The table lists 13 point defects in crystals that contain platinum with their density of states near the Fermi level and change in volume per atom. All values were calculated with PBEsol in the unnamed plane-wave code.

\begin{tabular}{lrrrr}
\hline
crystal & crystal structure & defect & DOS within 0.4 eV of the Fermi level (states/eV per atom) & change in volume (\%) \\
\hline
BaPtSi3 & I4mm & Fe-doped, cell of 25 atoms & 0.352 & -1.481 \\
Pt4Si3Ge & Pm & Co-doped, cell of 32 atoms & 0.264 & -1.477 \\
PtMo3 & Pm-3n & V-doped, cell of 32 atoms & 1.000 & -0.414 \\
HfCoPt6 & P4/mmm & Ni-doped, cell of 32 atoms & 1.039 & -0.112 \\
Co3PtSi4 & R3 & 6.25\% Ni & 0.375 & -0.100 \\
PtSi & Pnma & 12.5\% Pd, −2\% biaxial strain in the (001) plane & 0.250 & -0.041 \\
AuPt & WC type & Hg-doped, cell of 36 atoms & 0.554 & 0.303 \\
MnNi4Pd2Pt & P4mm & Ag-doped, cell of 32 atoms & 1.300 & 0.393 \\
SrPtSb & P-6m2 & 12.5\% Sn, +0.75\% biaxial strain in the (0001) plane & 0.479 & 0.637 \\
Mg2Pt & I4/mcm & Tl-doped, cell of 24 atoms & 0.324 & 0.728 \\
NbPt2Si3 & Pmc2\_1 & Hf-doped, cell of 24 atoms & 0.332 & 1.200 \\
Al6Ni3PtRu2 & P4/mmm & 16.7\% Ge & 0.428 & 1.303 \\
Ni3PtSi3Ge & Pm & 16.7\% Pd & 0.294 & 2.887 \\
\hline
\end{tabular}

The change in volume per atom is largest for Ni3PtSi3Ge with 16.7% Pd (2.887 %) and smallest for Fe-doped BaPtSi3 (-1.481 %). The data give no clear trend between the density of states near the Fermi level and the change in volume per atom. The mean change in volume per atom is 1.528 % for the 3 crystals that contain nickel, and -0.076 % for the others.